## Calculated density and mean nearest-neighbour distance for crystals of two elements

Here we compare density and mean nearest-neighbour distance for 17 crystals of two elements. The values come from calculations with SevenNet-0, run in SevenNet. Mean atomic mass needs no calculation. The formula alone gives it.

```
crystal  structure  density (g/cm³)  mean atomic mass (u)  mean nearest-neighbour distance (Å)
Nb2S5       I4/mmm             2.38                  49.4                               2.3303
Si5Ge         P2/m             2.82                  35.5                               2.3720
Si3Ge         R-3m             3.09                  39.2                               2.3774
Mg3Sb2       P-3m1             3.94                  63.3                               2.9104
Y2O3        P6/mmm             3.96                  45.2                               2.3079
CuS       P4_2/mmc             4.37                  47.8                               2.2856
TiN        WC type             5.17                  30.9                               2.1608
RuS2          Pa-3             6.06                  55.1                               2.2673
TiCu          C2/m             6.31                  55.7                               2.4848
Mn3Si        Pm-3n             7.26                  48.2                               2.2918
FeAs2         Pnnm             7.42                  68.6                               2.3602
MoC      NiAs type             8.51                  54.0                               2.2057
ZrRh     CsCl type             8.93                  97.1                               2.8626
VPb3         Pm-3n            10.42                 168.1                               3.0811
Co5Ir         C2/m            11.76                  81.1                               2.4732
TaGe     rock salt            12.12                 126.8                               2.5899
Pd2Pt       I4/mmm            14.53                 136.0                               2.7911
```

There is a tendency here. Crystals with a higher mean atomic mass mostly show a larger mean nearest-neighbour distance too. One exception is RuS2 compared with Si5Ge. The mean atomic mass of RuS2 is higher (55.1 u against 35.5 u). Its mean nearest-neighbour distance, 2.2673 Å, is still smaller than the 2.3720 Å of Si5Ge.